The net spin moment per atom and lattice parameter a of 9 crystals of space group Immm that contain germanium were calculated with PBE+U in VASP 6.6.1, and the results are collected in the following table.

```
crystal	net moment per atom (μB)	a (Å)
EuCoGe2	1.740	4.338
Gd3Ga5Pt2Ge4	0.000	4.228
Gd3Zn4Ge4	2.005	4.334
Gd2LuRu4Ge4	1.305	4.223
GdRuSiGe	0.014	4.088
Gd4Sc5Ag5Ge8	1.390	4.177
Eu3Fe4Ge4	1.010	4.499
LaEuCo2Ge4	0.848	4.286
GdPtGe2	0.004	4.399
```

Of all the crystals in the table, Eu3Fe4Ge4 has the largest lattice parameter a, 4.499 Å, and GdRuSiGe the smallest, 4.088 Å. If we compare the lattice parameter a with the net spin moment per atom, no clear pattern emerges from these crystals. The crystals Gd3Ga5Pt2Ge4 and Gd2LuRu4Ge4 have nearly the same lattice parameter a, 4.228 Å and 4.223 Å, yet their net spin moment per atom differs clearly: 0.000 μB against 1.305 μB. The 6 crystals that contain gadolinium have a mean lattice parameter a of 4.242 Å, while the others average 4.374 Å.